**Calculated lattice parameter c, volume per atom, density and band gap of crystals of space group R-3c**

For 7 crystals of space group R-3c, I computed the lattice parameter c, volume per atom, density and band gap with CP2K at the optB88-vdW level, and the results are collected in the following table.

| crystal | c (Å) | volume per atom (Å³) | density (g/cm³) | band gap (eV) |
|---|---|---|---|---|
| TeSe3 | 14.18 | 25.861 | 5.9 | 0.0 |
| Lu2S3 | 18.07 | 23.573 | 6.3 | 2.4 |
| TeS3 | 13.33 | 21.998 | 4.2 | 0.0 |
| InF3 | 14.92 | 14.548 | 4.9 | 3.9 |
| CaCO3 | 16.96 | 12.437 | 2.7 | 5.2 |
| MgCO3 | 15.09 | 9.575 | 2.9 | 5.1 |
| Al2O3 | 13.07 | 8.683 | 3.9 | 6.1 |

At 6.3 g/cm³, the density of Lu2S3 is the highest in the set. The lowest density belongs to CaCO3, with 2.7 g/cm³. Where one crystal has a larger volume per atom than another, its density is in most cases higher too.

CaCO3 does not fit this tendency: its volume per atom is larger than that of Al2O3 (12.437 Å³ against 8.683 Å³), yet its density is lower (2.7 g/cm³ against 3.9 g/cm³). The mean atomic mass divided by the volume per atom gives the density. If the mass is in u and the volume in Å³, the result must be multiplied by 1.6605 to obtain g/cm³. The 3 crystals that contain oxygen have a mean density of 3.2 g/cm³, and the others one of 5.3 g/cm³.